For 8 crystals of space group Pmm2 we tabulate the volume per atom and formation energy. These are computed results, obtained with r2SCAN using VASP.

\begin{tabular}{lrr}
\hline
crystal & volume per atom (Å³) & formation energy (eV/atom) \\
\hline
W2SiGe & 15.287 & 0.12 \\
In2Ni3Cu3 & 13.192 & -0.04 \\
Zr3HfC2N2 & 12.435 & -1.59 \\
ScAlN2 & 9.952 & -1.73 \\
MgZnO2 & 11.833 & -2.28 \\
Cu12Sn3Sb & 14.179 & 0.04 \\
CoNi2PdSi8 & 13.474 & -0.33 \\
TaNb2AlCN3 & 10.373 & -0.95 \\
\hline
\end{tabular}

- The volume per atom ranges from 9.952 Å³ for ScAlN2 up to 15.287 Å³ for W2SiGe.
- The volume per atom and the formation energy tend to rise together: a larger volume per atom mostly goes with a higher formation energy.
- The trend does not hold for Zr3HfC2N2 and TaNb2AlCN3. Although the volume per atom of Zr3HfC2N2 is larger (12.435 Å³ against 10.373 Å³), its formation energy of -1.59 eV/atom is lower than the -0.95 eV/atom of TaNb2AlCN3.
- The 3 crystals that contain nitrogen have a mean volume per atom of 10.920 Å³, the others a mean of 13.593 Å³.